# Minimum optical phonon frequency, maximum zone-centre phonon frequency without LO shift and lattice parameter a of crystals of space group Pm-3n

We calculated the minimum optical phonon frequency, maximum zone-centre phonon frequency without LO shift and lattice parameter a of 9 crystals of space group Pm-3n with r2SCAN, using the unnamed code. The table collects the results. Unlike the other columns, the mean atomic mass is taken from the formula alone.

```
crystal  min. optical phonon at Γ (cm⁻¹)  max. phonon at Γ, no LO shift (cm⁻¹)  a (Å)  mean atomic mass (u)
Ta3Sb                               89.6                                215.24   5.27                 166.2
Ta3Si                              −31.1                                264.01   5.10                 142.7
OsMo3                               88.4                                269.50   4.97                 119.5
Ti3Ir                               97.7                                322.61   5.00                  84.0
V3Sn                                93.8                                261.82   4.94                  67.9
V3Pb                                66.7                                238.02   4.99                  90.0
V3Ge                               144.6                                278.54   4.74                  56.4
V3Si                                84.1                                350.50   4.68                  45.2
V3Ir                               138.8                                343.72   4.76                  86.3
```

The maximum zone-centre phonon frequency without LO shift ranges from 215.24 cm⁻¹ for Ta3Sb up to 350.50 cm⁻¹ for V3Si. Crystals with a higher maximum zone-centre phonon frequency without LO shift mostly have a smaller lattice parameter a. Ti3Ir and V3Sn go against this. Ti3Ir has the higher maximum zone-centre phonon frequency without LO shift, 322.61 cm⁻¹ to 261.82 cm⁻¹, while its lattice parameter a of 5.00 Å is larger than the 4.94 Å of V3Sn. V3Si 350.50 cm⁻¹, V3Ge 278.54 cm⁻¹, V3Sn 261.82 cm⁻¹, V3Pb 238.02 cm⁻¹. Going down the group, the maximum zone-centre phonon frequency without LO shift falls at each step. The negative entries in the phonon table are not errors. They stand for imaginary frequencies, and an imaginary frequency means the structure is not stable in the form given.